Point defects in crystals that contain selenium: change in volume per atom and distance to the site's neighbours

For 10 point defects in crystals that contain selenium we have calculated the change in volume per atom and distance to the site's neighbours with rVV10, using the unnamed plane-wave code, and the results are collected in the following table.

| crystal | crystal structure | defect | change in volume (%) | mean distance to neighbours (Å) |
|---|---|---|---|---|
| Se | P3_121 | 11.1% Ge | -5.0 | 2.59 |
| W4Te7Se | Cm | As-doped, cell of 24 atoms | -1.6 | 2.59 |
| MoTeSe | P-6m2 | N-doped, cell of 24 atoms | -1.5 | 2.03 |
| W4Te3Se5 | Pm | V-doped, cell of 24 atoms | -0.5 | 2.59 |
| WMo3Te6Se2 | P3m1 | Fe-doped, cell of 48 atoms | 0.0 | 2.63 |
| Bi2Se3 | R-3m | Sb-doped, cell of 35 atoms | 0.2 | 3.07 |
| WMoSe4 | P-6m2 | Nb-doped, cell of 24 atoms | 0.2 | 2.60 |
| InSe | R3m | Lu-doped, cell of 28 atoms | 0.9 | 2.79 |
| TiSe5 | Cmcm | 10% Te | 2.5 | 2.75 |
| MoSe2 | P6_3/mmc | 25% Au | 3.3 | 2.83 |

The distance to the site's neighbours spans a range from 2.03 Å for N-doped MoTeSe up to 3.07 Å for Sb-doped Bi2Se3. As a broad tendency, the crystals with the larger change in volume per atom are also those with the larger distance to the site's neighbours, but the tendency admits exceptions. One departure from the rule is found in TiSe5 with 10% Te, whose change in volume per atom of 2.5 % is larger than the 0.2 % of Sb-doped Bi2Se3, while its distance to the site's neighbours of 2.75 Å is smaller than the 3.07 Å of Sb-doped Bi2Se3. Among the 4 crystals that contain tellurium, the mean distance to the site's neighbours is 2.46 Å. The remaining crystals have a mean of 2.77 Å.